For 13 crystals of space group R-3m, the formation energy and minimum direct gap are given in the following table. The values were obtained from calculations with PBEsol in Quantum ESPRESSO 7.5. The mean atomic mass is not calculated in the same way as the other columns. It is obtained from the formula alone.

```
crystal     formation energy (eV/atom)  minimum direct gap (eV)  mean atomic mass (u)
In2BrCl                         -0.723                    0.869                 86.25
YAgO2                           -2.320                    3.030                 57.19
KPt2S3                          -0.717                    1.197                 87.57
MgHgO2                          -1.597                    2.375                 64.22
SnPb4Te3S2                      -0.405                    0.222                139.44
Li6SeC                          -0.203                    0.902                 16.58
Cs2BrCl                         -1.970                    4.514                 95.29
Li5BrCl4                        -1.845                    5.101                 25.64
Zn2Ga3InO8                      -1.777                    2.035                 41.62
Zn2AlGa3O8                      -2.069                    2.958                 35.35
Pb5Se4S                         -0.544                    0.168                138.39
YAl2CNO                         -1.592                    1.099                 30.81
ZrHf3O8                         -3.578                    3.716                 62.89
```

When the crystals are compared in pairs, the one with the higher formation energy usually has the smaller minimum direct gap. An exception to this tendency is formed by Li5BrCl4 and YAgO2. The formation energy of Li5BrCl4 is higher (-1.845 eV/atom against -2.320 eV/atom), yet its minimum direct gap (5.101 eV) is larger than that of YAgO2 (3.030 eV). Of all crystals in the table, Li6SeC has the highest formation energy, -0.203 eV/atom, while ZrHf3O8 has the lowest formation energy, -3.578 eV/atom. For the 6 crystals that contain oxygen, the formation energy averages -2.155 eV/atom. The remaining crystals average -0.915 eV/atom.